## Crystals of space group Cm that contain sulfur, calculated formation energy, volume per atom, density and effective electron mass

The table lists the formation energy, volume per atom, density and effective electron mass of 19 crystals of space group Cm that contain sulfur, as calculated with PBE+D3(BJ) in GPAW.

| crystal | formation energy (eV/atom) | volume per atom (Å³) | density (g/cm³) | electron mass (mₑ) |
|---|---|---|---|---|
| In4TeSe2S | -0.4471 | 29.74 | 5.4 | 0.085 |
| In4Se3S | -0.5143 | 28.29 | 5.3 | 0.087 |
| In3Se2S | -0.5254 | 28.02 | 5.3 | 0.089 |
| Bi2Sb2Te3S3 | -0.2588 | 28.50 | 6.6 | 0.137 |
| Ga8Te3Se3S2 | -0.4850 | 26.08 | 4.9 | 0.138 |
| Bi3SbTe3SeS2 | -0.2688 | 29.63 | 7.1 | 0.152 |
| Ga4SeS3 | -0.6821 | 22.53 | 4.2 | 0.168 |
| Bi4TeSe2S3 | -0.3712 | 27.63 | 7.3 | 0.184 |
| Bi4TeSeS4 | -0.3762 | 27.35 | 7.1 | 0.189 |
| AlGaIn4Se3S3 | -0.5701 | 23.45 | 5.2 | 0.264 |
| Sn5Se7S3 | -0.4225 | 24.59 | 5.6 | 0.293 |
| Sn3Se4S2 | -0.4263 | 24.48 | 5.5 | 0.297 |
| Sn3Se2S4 | -0.4871 | 23.47 | 5.0 | 0.341 |
| SnSeS | -0.4582 | 24.02 | 5.3 | 0.398 |
| HfPtSe3S | -0.8559 | 21.75 | 8.2 | 0.492 |
| W2MoSe2S4 | -0.8610 | 18.12 | 7.6 | 0.604 |
| Si2Se3S | -0.4636 | 26.17 | 3.4 | 0.654 |
| Si2SeS3 | -0.6412 | 24.55 | 2.6 | 0.848 |
| HfSn2Se4S2 | -0.7170 | 24.40 | 6.0 | 1.142 |

A tendency can be seen for the volume per atom to be larger in crystals whose formation energy is higher. Sn3Se4S2 and In3Se2S go against this. Although the formation energy of Sn3Se4S2 (-0.4263 eV/atom) is higher than that of In3Se2S (-0.5254 eV/atom), a smaller volume per atom is obtained for Sn3Se4S2: 24.48 Å³ against 28.02 Å³. For Sn5Se7S3 and In4Se3S, too, the tendency does not hold. The formation energy of Sn5Se7S3 is higher (-0.4225 eV/atom against -0.5143 eV/atom), but a volume per atom of 24.59 Å³ is calculated for Sn5Se7S3, which is smaller than the 28.29 Å³ obtained for In4Se3S. Of all crystals in the table, W2MoSe2S4 has the smallest volume per atom (18.12 Å³) and In4TeSe2S the largest (29.74 Å³). The mean volume per atom is 28.16 Å³ for the 6 crystals that contain tellurium and 24.14 Å³ for all others.